Calculated mean nearest-neighbour distance, density and formation energy for crystals of three elements

For 15 crystals of three elements, the mean nearest-neighbour distance, density and formation energy given here were computed at the MACE-MPA-0 level using MACE. The mean atomic mass is not a calculated result but follows directly from the chemical formula.

| crystal | structure | mean nearest-neighbour distance (Å) | density (g/cm³) | mean atomic mass (u) | formation energy (eV/atom) |
|---|---|---|---|---|---|
| ScVB4 | Pmmm | 1.951 | 4.376 | 23.19 | -0.788 |
| ZrTi3O8 | C2/m | 1.978 | 4.442 | 30.23 | -3.234 |
| ScGaO3 | C2/c | 1.882 | 4.135 | 32.54 | -2.702 |
| MgCu2O3 | Pmmn | 1.947 | 5.316 | 33.23 | -1.376 |
| Sc2Ti2S7 | C2/m | 2.349 | 2.575 | 37.28 | -1.414 |
| Al2InP3 | Imm2 | 2.410 | 3.212 | 43.62 | -0.489 |
| ZrCo3B2 | P6/mmm | 2.179 | 7.796 | 48.27 | -0.569 |
| MgCu4P2 | P4_2/mnm | 2.384 | 5.842 | 48.63 | -0.214 |
| Li2CuSb | Heusler | 2.750 | 5.167 | 49.80 | -0.299 |
| TaGaO4 | P2/c | 1.951 | 7.925 | 52.44 | -2.596 |
| Fe2CoNi9 | Cmmm | 2.496 | 8.712 | 58.24 | -0.054 |
| GaInS2 | R3m | 2.583 | 4.560 | 62.17 | -0.445 |
| BaCaGa8 | Cmmm | 2.774 | 5.502 | 73.52 | -0.410 |
| Cd3SeS2 | P-3m1 | 2.781 | 6.100 | 80.05 | -0.495 |
| Fe2CoPt | Cmmm | 2.608 | 11.692 | 91.43 | -0.082 |

There is a general tendency for the mean nearest-neighbour distance to increase along with the mean atomic mass, with some departures from it. The trend does not hold for TaGaO4 and Al2InP3. Although the mean atomic mass of TaGaO4 is higher (52.44 u compared with 43.62 u), its mean nearest-neighbour distance of 1.951 Å is smaller than the 2.410 Å of Al2InP3.